**Crystals that contain fluorine: calculated shear modulus and Poisson's ratio**

Using SevenNet 0.13.0 at the SevenNet-l3i5 level, we have calculated the shear modulus and Poisson's ratio of 15 crystals that contain fluorine. The results are collected in the table below. The mean atomic mass listed in the table is obtained from the composition alone and not from the calculations.

\begin{tabular}{lrrrr}
\hline
crystal & structure & shear modulus (GPa) & mean atomic mass (u) & Poisson's ratio \\
\hline
NaNb4O5F & P4/mmm & 56.66 & 45 & 0.33 \\
LiNb4O5F & P4/mmm & 48.28 & 43 & 0.36 \\
LuYF6 & P2/m & 43.36 & 47 & 0.29 \\
KMgF3 & cubic perovskite & 42.95 & 24 & 0.23 \\
RbNiF3 & cubic perovskite & 42.14 & 40 & 0.28 \\
RbKZn2F6 & P4/mmm & 34.48 & 37 & 0.29 \\
Sr2NF & Fd-3m & 32.45 & 52 & 0.24 \\
BaSrNF & R3m & 26.25 & 64 & 0.25 \\
Mg3In2O5F2 & I4/mmm & 24.29 & 35 & 0.41 \\
ZnCd3F8 & Cmmm & 23.81 & 46 & 0.37 \\
RbKCd2F6 & Fm-3m & 23.10 & 46 & 0.32 \\
YAgF4 & R-3m & 19.03 & 45 & 0.37 \\
Li2BiAsF12 & P-1 & 12.96 & 33 & 0.18 \\
AgGeF6 & P-1 & 12.05 & 37 & 0.27 \\
CsPbIF2 & P4/mmm & 11.46 & 101 & 0.30 \\
\hline
\end{tabular}

The Poisson's ratio is highest for Mg3In2O5F2, at 0.41, and lowest for Li2BiAsF12, at 0.18. For the crystals listed, knowledge of the mean atomic mass gives little indication of the Poisson's ratio. The 3 crystals that contain oxygen have a mean Poisson's ratio of 0.37, compared with 0.28 for the remainder.

Whether all of these crystals can actually be prepared is not addressed by calculations of this type, and several exist only in theory.